Calculations with r2SCAN+rVV10, run in VASP 6.6.1, supplied the volume per atom and minimum direct gap of the 6 crystals that contain aluminium collected in the table below.

```
crystal   structure  volume per atom (Å³)  minimum direct gap (eV)
YAlIn2N4       P2/m                12.123                    1.234
NbAlO4        P-4m2                 9.899                    2.488
Al5BN6           R3                 9.538                    5.115
AlIn3N4        P3m1                14.206                    0.580
AlBP2         P-6m2                21.363                    1.222
GaAlP2        P-4m2                20.250                    1.918
```

As a rule, crystals with a larger volume per atom here have a smaller minimum direct gap, though the pattern is not without exceptions. Not every crystal follows suit. Although AlBP2 exceeds AlIn3N4 in volume per atom, with 21.363 Å³ against 14.206 Å³, its minimum direct gap of 1.222 eV is larger than that of AlIn3N4, which is 0.580 eV. At one end of the range stands AlBP2, whose volume per atom of 21.363 Å³ is the largest here. At the other end is Al5BN6, with 9.538 Å³. The 3 crystals in the table that contain nitrogen have a mean volume per atom of 11.956 Å³, compared with 17.171 Å³ for the rest.